Crystals of space group Im-3m that contain carbon, volume per atom and density

The 10 crystals of space group Im-3m that contain carbon in the table are listed with their volume per atom and density. These were obtained from calculations with PBE in VASP. The mean atomic mass comes from the formula alone, not from the calculations.

```
crystal  volume per atom (Å³)  mean atomic mass (u)  density (g/cm³)
IrC3                      9.0                    57             10.6
P4C                      13.4                    27              3.4
SnC4                     13.3                    33              4.2
ReC6                     11.2                    37              5.5
GaC4                     10.4                    24              3.7
PdC3                      8.8                    36              6.7
Si4C3                    10.5                    21              3.4
B3C                       6.3                    11              2.9
Si4C                     13.7                    25              3.0
NbC4                     11.9                    28              3.9
```

A higher density generally goes with a higher mean atomic mass. GaC4 and P4C run against this tendency. GaC4 has the higher density, 3.7 g/cm³ against 3.4 g/cm³, but its mean atomic mass, 24 u, is lower than the 27 u of P4C.

The lower density of P4C comes from the room its atoms occupy (13.4 Å³ per atom, against 10.4 Å³ for GaC4). Its mean atomic mass is higher, but density is mean atomic mass divided by volume per atom, and here the volume ratio is the greater. Highest value of density: IrC3, 10.6 g/cm³. Lowest value: B3C, 2.9 g/cm³.